Below are 9 films that contain aluminium. Their electron affinity, mean nearest-neighbour distance and ionisation energy come from calculations with PBEsol in VASP 6.6.1.

```
crystal            crystal structure                    film  electron affinity (eV)  mean nearest-neighbour distance (Å)  ionisation energy (eV)
AlN(110)                   rock salt                   8.6 Å                    3.54                                 1.94                   4.585
AlAgO2(11-20)                   R-3m                   8.6 Å                    3.72                                 1.90                   5.201
Sc2Al2InN5(100)                 C2/m                   8.8 Å                    3.73                                 2.01                   3.994
Al3Ga2As5(11-20)                 R3m                   4.0 Å                    3.78                                 2.40                   5.480
Al3GaS6(010)                      Cm                   3.6 Å                    3.98                                 2.21                   5.601
AlGa2In2P5(11-20)                R3m                   7.9 Å                    4.15                                 2.37                   5.393
GaAlAs2(11-20)                     –  8 Å, As at the surface                    4.21                                 2.44                   5.210
Al2Ga2SiO8(001)                 C2/m                  14.9 Å                    4.89                                 1.80                   6.684
Al2GaP3(11-20)                  P3m1                   5.8 Å                    5.21                                 2.34                   5.596
```

In the table, the electron affinity ranges from 3.54 eV for AlN(110) to 5.21 eV for Al2GaP3(11-20). So Al2GaP3(11-20) has the largest electron affinity and AlN(110) the smallest electron affinity. Crystals with a larger electron affinity mostly have a higher ionisation energy as well. This is a trend, not a strict rule. An exception is GaAlAs2(11-20). Its electron affinity is larger than that of Al3Ga2As5(11-20), at 4.21 eV against 3.78 eV. Its ionisation energy is lower, though, at 5.210 eV against 5.480 eV. Taking only the 6 crystals that contain gallium, the mean electron affinity is 4.37 eV. Taking all the others, it is 3.66 eV. AlAgO2(11-20) and Sc2Al2InN5(100) have almost the same electron affinity, 3.72 eV and 3.73 eV. But their ionisation energy is clearly different: 5.201 eV for AlAgO2(11-20) and 3.994 eV for Sc2Al2InN5(100).